Degree of spin polarisation near the Fermi level and density of states near the Fermi level for a set of crystals of four elements

The table lists the degree of spin polarisation near the Fermi level and density of states near the Fermi level of 12 crystals of four elements, calculated with RPBE in Quantum ESPRESSO. The crystal structures were relaxed beforehand with PBE. The column of mean atomic mass is taken from the formula alone. Calculations of this kind leave open whether all these crystals can be made. Some are known only on paper.

```
crystal     structure  mean atomic mass (u)  degree of spin polarisation (%)  DOS within 0.2 eV of the Fermi level (states/eV per atom)
RbVCuN2         P-4m2                    46                               84                                                       0.34
ZrTiCrN3         P3m1                    39                                4                                                       0.40
NaRu2BiO6          R3                    53                               52                                                       0.43
Zr2VPd3Si3       Amm2                    71                               17                                                       0.47
SrCaRuO4         I4mm                    42                                7                                                       0.48
FeRuBi2O6          Cm                    67                               75                                                       0.49
SrCaIrO4         I4mm                    55                               13                                                       0.50
LaFeSO2        P4/mmm                    52                               57                                                       0.54
LaVSO2         P4/mmm                    51                               56                                                       0.54
Zr2VRu3Si3       Amm2                    69                               23                                                       0.62
MnFe3CoPd3       Pmm2                    75                               67                                                       0.86
MnCoPd3Pt3       Pmm2                   127                               37                                                       1.08
```

In this table, degree of spin polarisation near the Fermi level and mean atomic mass show no clear relation. RbVCuN2 has the highest degree of spin polarisation near the Fermi level in the table, 84 %, and ZrTiCrN3 the lowest, 4 %.